Listed below are the surface energy, mean nearest-neighbour distance and band gap of 7 films with (001) faces, as calculated in VASP 6.6.1 with r2SCAN.

| crystal | crystal structure | film | surface energy (J/m²) | mean nearest-neighbour distance (Å) | band gap (eV) |
|---|---|---|---|---|---|
| HfTa2Si6(001) | C222 | 19.9 Å | 2.495 | 2.5827 | 0.0 |
| Co3Ni2Si10(001) | C2/m | 8.0 Å | 2.016 | 2.2877 | 0.0 |
| NiSi(001) | Pnma | 13.8 Å | 2.041 | 2.2612 | 0.0 |
| TiSi(001) | Pnma | 9.9 Å | 2.572 | 2.4565 | 0.0 |
| AgReO4(001) | I4_1/a | 8.5 Å | 0.281 | 1.8742 | 2.2 |
| BaO2(001) | I4/mmm | 6.8 Å | 0.338 | 1.8810 | 3.0 |
| AlN(001) | rock salt | 10.1 Å | 1.554 | 2.0056 | 3.9 |

The surface energy and the mean nearest-neighbour distance tend to increase together: crystals with a higher surface energy mostly show a larger mean nearest-neighbour distance. Compared with Co3Ni2Si10(001), NiSi(001) has the higher surface energy (2.041 J/m² against 2.016 J/m²) and nevertheless the smaller mean nearest-neighbour distance (2.2612 Å against 2.2877 Å), contrary to the tendency.